So far, 13 point defects in crystals that contain aluminium have been calculated with PBE in GPAW 26.7.0, and their change in volume per atom, maximum gap near the Fermi level and distance to the site's neighbours are listed in the table.

| crystal | crystal structure | defect | change in volume (%) | max. gap near the Fermi level (eV) | mean distance to neighbours (Å) |
|---|---|---|---|---|---|
| LiAlH4 | Cmm2 | 6.25% O, +0.75% biaxial strain in the (110) plane | -3.8 | 3.24 | 1.75 |
| AlAuC2N4 | C2/m | 16.7% B | -1.5 | 2.21 | 1.34 |
| Al4C3 | R-3m | Cd-doped, cell of 28 atoms | 2.5 | 1.87 | 2.12 |
| Al2InN3 | Cm | Ge-doped, cell of 36 atoms | 1.2 | 1.61 | 1.93 |
| GaAlP2 | P-4m2 | Mg-doped, cell of 32 atoms | 0.9 | 1.58 | 2.50 |
| AlIn3O6 | R3 | 8.33% Ge | -0.8 | 1.49 | 2.00 |
| Al5SbAs4 | I-4 | Si-doped, cell of 40 atoms | -1.1 | 1.31 | 2.45 |
| Al3AsP2 | Cm | 12.5% S | -0.4 | 1.30 | 2.47 |
| AlP | Imm2 | Te-doped, +0.8% biaxial strain in the (110) plane, cell of 32 atoms | 0.9 | 1.28 | 2.71 |
| AlAs | wurtzite | 6.25% Si | 0.0 | 1.26 | 2.47 |
| Al2In2AsP3 | R3m | Zn-doped, cell of 32 atoms | -0.2 | 1.08 | 2.45 |
| GaAlAs2 | R3m | Mg-doped, cell of 32 atoms | 0.9 | 0.61 | 2.57 |
| AlGa5As6 | R3 | Si-doped, cell of 24 atoms | -0.2 | 0.33 | 2.44 |

Among these crystals, Te-doped AlP has the largest distance to the site's neighbours (2.71 Å) and AlAuC2N4 with 16.7% B the smallest (1.34 Å). With some exceptions, the crystals whose distance to the site's neighbours is larger show a smaller maximum gap near the Fermi level. The trend does not hold for Mg-doped GaAlP2 and Si-doped AlGa5As6. Although Mg-doped GaAlP2 has the larger distance to the site's neighbours (2.50 Å against 2.44 Å), its maximum gap near the Fermi level is larger: 1.58 eV against 0.33 eV.